### The outward shift of the neighbours, defect formation energy and maximum shift of a host atom of cobalt vacancies

In the table I have put together the outward shift of the neighbours, defect formation energy and maximum shift of a host atom of 9 cobalt vacancies. I calculated every value myself in SevenNet at the SevenNet-l3i5 level.

| crystal | crystal structure | defect | mean outward shift of neighbours (Å) | defect formation energy (eV) | max. shift of a host atom (Å) |
|---|---|---|---|---|---|
| Co3Sn2S2 | R-3m | Co vacancy, cell of 27 atoms | -0.25 | 0.252 | 0.3 |
| CoSb3 | Im-3 | Co vacancy, cell of 31 atoms | -0.02 | 0.632 | 0.0 |
| Al5Co4Ni | P4/m | Co vacancy, cell of 29 atoms | -0.04 | 0.903 | 0.1 |
| Al2CoAg | P4/mmm | Co vacancy, cell of 31 atoms | -0.04 | 1.155 | 0.1 |
| CoS2 | Pa-3 | Co vacancy, cell of 23 atoms | 0.07 | 1.202 | 0.1 |
| FeCo3 | Cu3Au type | Co vacancy, cell of 31 atoms | -0.03 | 1.455 | 0.0 |
| FeCoSi4 | R-3m | Co vacancy, cell of 23 atoms | -0.04 | 1.516 | 0.1 |
| TaNbCo4 | F-43m | Co vacancy, cell of 23 atoms | -0.11 | 1.587 | 0.1 |
| Co3NiSi8 | Pm-3m | Co vacancy, cell of 23 atoms | -0.06 | 1.868 | 0.1 |

When I compared the maximum shift of a host atom with the outward shift of the neighbours, a larger maximum shift of a host atom was most of the time linked to a smaller outward shift of the neighbours. I noticed at least one case that does not fit. With 0.1 Å, the maximum shift of a host atom of the Co vacancy in CoS2 is larger than the 0.0 Å of the Co vacancy in FeCo3, but the outward shift of the neighbours of the Co vacancy in CoS2 is larger, at 0.07 Å against -0.03 Å. The outward shift of the neighbours ranges from -0.25 Å for the Co vacancy in Co3Sn2S2 to 0.07 Å for the Co vacancy in CoS2.